For 13 crystals of three elements, the minimum optical phonon frequency and maximum zone-centre phonon frequency without LO shift were calculated with SevenNet-0, using SevenNet. The results are gathered in the table below.

```
crystal             min. optical phonon at Γ (cm⁻¹)  max. phonon at Γ, no LO shift (cm⁻¹)
Hf4CN (P2/c)                                     53                                   567
YTaO4 (Cmmm)                                    -51                                   771
Pb6Se5O (C2/m)                                  -99                                   282
FeCoPt2 (Pmmm)                                   75                                   174
Al5Cu4Ag (Cm)                                    63                                   353
Ga2BiAs (P-4m2)                                  58                                   192
CsTaTe3 (P6_3/mmc)                              -39                                   114
Hf3C2N (Immm)                                   102                                   568
Ir4Si3Ge (Pmc2_1)                                42                                   346
HfGeO4 (Pc)                                     102                                   748
NbAlFe2 (Heusler)                               153                                   304
Zr4P4C (I4/mmm)                                  30                                   364
V4FeS8 (F-43m)                                   93                                   365
```

No clear connection between the maximum zone-centre phonon frequency without LO shift and the minimum optical phonon frequency can be seen among the crystals listed. The phonon frequencies below follow the usual convention: imaginary frequencies are written as negative numbers. Any negative value therefore tells us that this form of the structure is not stable.